Density and band gap of crystals that contain zirconium

This page collects calculated values of density and band gap for 10 crystals that contain zirconium. All calculations were carried out in the unnamed plane-wave code with PBE.

| crystal | structure | density (g/cm³) | band gap (eV) |
|---|---|---|---|
| LiZrNbCo | Pmm2 | 6.54 | 0.000 |
| ZrCo2Si2 | I4/mmm | 6.50 | 0.000 |
| Zr2Mo2Si3Ge | Pm | 6.49 | 0.000 |
| ZrHfTi2N4O2 | P1 | 6.41 | 1.711 |
| PbZrO3 | I4/m | 6.38 | 2.464 |
| Zr2N2O | C2/m | 6.11 | 1.815 |
| Ba2ZrTiO6 | Fm-3m | 6.06 | 2.349 |
| Zr2SiGeO8 | Cmm2 | 5.22 | 2.485 |
| Zr2SiGeO8 | Cmmm | 5.18 | 1.271 |
| ZrTiO4 | P2_1 | 5.13 | 2.641 |

The densities range from 5.13 g/cm³ for ZrTiO4 to 6.54 g/cm³ for LiZrNbCo. A larger band gap usually goes with a lower density in this table. The trend does not hold for PbZrO3 and Zr2SiGeO8 (Cmmm). Although the band gap of PbZrO3 is larger (2.464 eV compared with 1.271 eV), its density of 6.38 g/cm³ is higher than the 5.18 g/cm³ of Zr2SiGeO8 (Cmmm). Of the crystals in the table, 7 contain oxygen. Their mean density is 5.78 g/cm³, while that of the rest is 6.51 g/cm³.

With PBE, calculated band gaps usually fall below the measured values. These results do not indicate whether every crystal listed can be made. Some of them exist only on paper.